## Table of surface energy and band gap for films with (0001) faces that contain antimony

This step of the workflow collects the surface energy and band gap of 9 films with (0001) faces that contain antimony, each calculated with PBEsol using VASP 6.6.1.

```
crystal            crystal structure    film  surface energy (J/m²)  band gap (eV)
Rb3Sb(0001)                 P6_3/mmc  16.7 Å                    0.2           0.23
K3Sb(0001)                  P6_3/mmc  21.4 Å                    0.2           0.47
VGaSb(0001)                   P3_112  11.6 Å                    1.2           0.00
GeSb2Te2Se2(0001)               R-3m  13.0 Å                    0.3           0.39
YbMg2Sb2(0001)                 P-3m1  22.2 Å                    0.6           0.90
CaMg2Sb2(0001)                 P-3m1   7.5 Å                    0.6           1.43
Pt2Bi3Sb(0001)                   R-3   4.0 Å                    0.5           0.00
Sb(0001)                        R-3m  11.0 Å                    0.3           0.00
Na3Sb(0001)                 P6_3/mmc   4.7 Å                    0.3           0.60
```

For these crystals, the surface energy does not follow the band gap in any clear way.